# Table of densities of states near the Fermi level for crystals of four elements

The following values of densities of states near the Fermi level for 10 crystals of four elements are calculated, not measured. The calculations used PBE+D3 as implemented in Quantum ESPRESSO. The geometries come from an earlier relaxation with PBEsol. The mean atomic mass column is derived from the formula, not from the calculations.

| crystal | structure | DOS within 0.2 eV of the Fermi level (states/eV per atom) | mean atomic mass (u) |
|---|---|---|---|
| CdPbTeSe | Amm2 | 0.117 | 131.55 |
| Na2Mg2GeSe | Pmm2 | 0.241 | 41.03 |
| AlBSbN | R3m | 0.145 | 43.39 |
| InBSbN | R3m | 0.128 | 65.35 |
| Ga2CuSiN4 | P-6m2 | 0.170 | 35.89 |
| Al2In2AsN5 | R3m | 0.085 | 42.86 |
| Ga3InAsN3 | P3m1 | 0.118 | 55.12 |
| KInSeO | Pmm2 | 0.134 | 62.22 |
| CdHgTeSe | Amm2 | 0.232 | 129.89 |
| Na2Mg2SeC | Pmm2 | 0.066 | 30.93 |

Of the crystals listed, Na2Mg2GeSe has the highest density of states near the Fermi level (0.241 states/eV per atom) and Na2Mg2SeC the lowest (0.066 states/eV per atom). No clear trend links the density of states near the Fermi level to the mean atomic mass among these crystals. CdPbTeSe and CdHgTeSe have almost the same mean atomic mass (131.55 u and 129.89 u) but clearly different values of density of states near the Fermi level (0.117 states/eV per atom and 0.232 states/eV per atom).

Calculations of this kind do not show whether all of these crystals can be made, and some exist only on paper.